VASP was used with PBEsol for all entries. The table holds maximum shift of a host atom and density of states near the Fermi level. It covers 14 point defects in crystals that contain barium.

```
crystal,crystal structure,defect,max. shift of a host atom (Å),DOS within 0.4 eV of the Fermi level (states/eV per atom)
Ba2ZrNbO6,P4/mmm,"O vacancy (next to 1 Nb and 1 Zr), cell of 29 atoms",0.055,0.3
Rb2K3Ba3,Pmma,"Ba-on-K antisite (next to 3 Ba, 7 K and 4 Rb), cell of 32 atoms",0.672,1.2
BaAl9Fe2,P6/mmm,"B interstitial, cell of 25 atoms",0.440,0.4
Ba2NbFeO6,P4/mmm,"Ar interstitial, cell of 31 atoms",0.756,0.2
Ba2CuHgO4,P4/mmm,"O vacancy (5-fold site), cell of 31 atoms",0.146,0.1
Ba3Sr,P6_3/mmc,"H interstitial, cell of 25 atoms",0.137,1.6
BaNb2PbO6,Fm-3m,"H interstitial, cell of 31 atoms",0.561,0.3
BaAu2,P6/mmm,"Au vacancy, cell of 35 atoms",0.075,0.3
BaIn4,I4/mmm,"In interstitial, cell of 26 atoms",1.115,0.4
Ba3Mo2O7,I4/mmm,"C interstitial, cell of 25 atoms",0.180,0.5
BaPtP,P2_13,"O interstitial, cell of 25 atoms",0.119,0.4
BaPtSi3,I4mm,"Si interstitial, cell of 26 atoms",0.677,0.3
Ba2Ag2CS,P-6m2,"S interstitial, cell of 25 atoms",0.279,0.3
BaMoO3,cubic perovskite,"Mo vacancy, cell of 39 atoms",0.141,0.4
```

Among these crystals, the In interstitial in BaIn4 has the largest maximum shift of a host atom. The O vacancy in Ba2ZrNbO6 has the smallest one. There is no clear trend between the maximum shift of a host atom and the density of states near the Fermi level. High and low values are mixed. The maximum shift of a host atom of the Ba-on-K antisite in Rb2K3Ba3 is 0.672 Å. The maximum shift of a host atom of the Si interstitial in BaPtSi3 is 0.677 Å, nearly the same. The density of states near the Fermi level is 1.2 states/eV per atom for the Ba-on-K antisite in Rb2K3Ba3 and 0.3 states/eV per atom for the Si interstitial in BaPtSi3.